**Computed values for crystals of space group R32 that contain oxygen: effective hole mass, minimum direct gap, lattice parameter a and effective electron mass**

For 9 crystals of space group R32 that contain oxygen, we collect here the effective hole mass, minimum direct gap, lattice parameter a and effective electron mass as calculated with PBE using the unnamed code.

\begin{tabular}{lrrrr}
\hline
crystal & hole mass (mₑ) & minimum direct gap (eV) & a (Å) & electron mass (mₑ) \\
\hline
LuAlO3 & 1.64 & 4.2 & 5.297 & 0.39 \\
AlGaO3 & 1.57 & 3.9 & 4.937 & 0.31 \\
YAl2BiO6 & 1.29 & 2.7 & 5.363 & 0.39 \\
AlBiO3 & 0.96 & 1.3 & 5.528 & 0.59 \\
LaAl2BiO6 & 1.87 & 2.8 & 5.414 & 0.33 \\
InPO3 & 1.18 & 1.2 & 5.424 & 1.38 \\
ScBiO3 & 0.82 & 2.3 & 5.751 & 2.49 \\
ScAl2BiO6 & 1.33 & 2.5 & 5.295 & 0.50 \\
YTlO3 & 2.05 & 1.3 & 5.789 & 0.26 \\
\hline
\end{tabular}

In this set the minimum direct gap and the lattice parameter a pull in opposite directions: where the minimum direct gap is larger, the lattice parameter a is mostly smaller. LaAl2BiO6 does not fit this tendency: its minimum direct gap is larger than that of ScAl2BiO6 (2.8 eV against 2.5 eV), yet its lattice parameter a is larger (5.414 Å against 5.295 Å). The largest lattice parameter a in the table belongs to YTlO3 (5.789 Å), and the smallest to AlGaO3 (4.937 Å). Down the group, the lattice parameter a increases step by step: ScAl2BiO6 5.295 Å, YAl2BiO6 5.363 Å, LaAl2BiO6 5.414 Å. On average, the lattice parameter a comes to 5.306 Å for the 6 crystals that contain aluminium and to 5.655 Å for the others.